### Crystals of space group Pm-3m that contain oxygen: lattice parameter a and Poisson's ratio

In this section we compare 8 crystals of space group Pm-3m that contain oxygen. With CHGNet 0.3.0 in the chgnet package, we calculate their lattice parameter a and Poisson's ratio, which the table lists.

| crystal | a (Å) | Poisson's ratio |
|---|---|---|
| Ba3PbO | 5.5512 | 0.37 |
| Ca3PbO | 4.8925 | 0.36 |
| Sr3PbO | 5.2185 | 0.36 |
| MgCd3O4 | 4.6870 | 0.35 |
| Mg3CdO4 | 4.4442 | 0.34 |
| Mg3CuO4 | 4.2490 | 0.30 |
| Mg3NiO4 | 4.2387 | 0.28 |
| Mg3ZnO4 | 4.2765 | 0.27 |

As a rule, the table shows a higher Poisson's ratio for crystals whose lattice parameter a is larger. Mg3ZnO4 does not follow this trend. Its lattice parameter a is larger than that of Mg3CuO4 (4.2765 Å against 4.2490 Å), but its Poisson's ratio is lower (0.27 against 0.30).